## A table of calculated effective electron mass and elastic constant C33 for crystals of three elements

Calculations with GFN1-xTB in tblite gave the effective electron mass and elastic constant C33 for 8 crystals of three elements, which are tabulated below.

| crystal | structure | electron mass (mₑ) | C33 (GPa) |
|---|---|---|---|
| Cu5Cl4F | I4/mmm | 0.4 | 137 |
| Si9SnC2 | P3 | 0.5 | 214 |
| Ag5I4F | I4/mmm | 0.6 | 82 |
| Cu2HgI4 | I-42m | 0.2 | 30 |
| TiSi4C5 | P3m1 | 2.2 | 355 |
| Ag2ICl | R-3m | 0.5 | 55 |
| AlB4N5 | R3m | 2.5 | 652 |
| B6PN5 | P-62m | 0.5 | 18 |

Of the crystals listed, AlB4N5 had the largest effective electron mass (2.5 mₑ) and Cu2HgI4 the smallest (0.2 mₑ). In general, a larger effective electron mass went together with a higher elastic constant C33, although not in every case.

The tendency did not hold for Ag5I4F compared with Si9SnC2: with a larger effective electron mass (0.6 mₑ against 0.5 mₑ), Ag5I4F had a lower elastic constant C33, 82 GPa against 214 GPa. A further exception was found for Ag2ICl and Cu5Cl4F: Ag2ICl had the larger effective electron mass (0.5 mₑ against 0.4 mₑ), yet its elastic constant C33 of 55 GPa was lower than the 137 GPa of Cu5Cl4F. Averaged over the 3 crystals that contain iodine, the effective electron mass was 0.4 mₑ. The remaining crystals averaged 1.2 mₑ.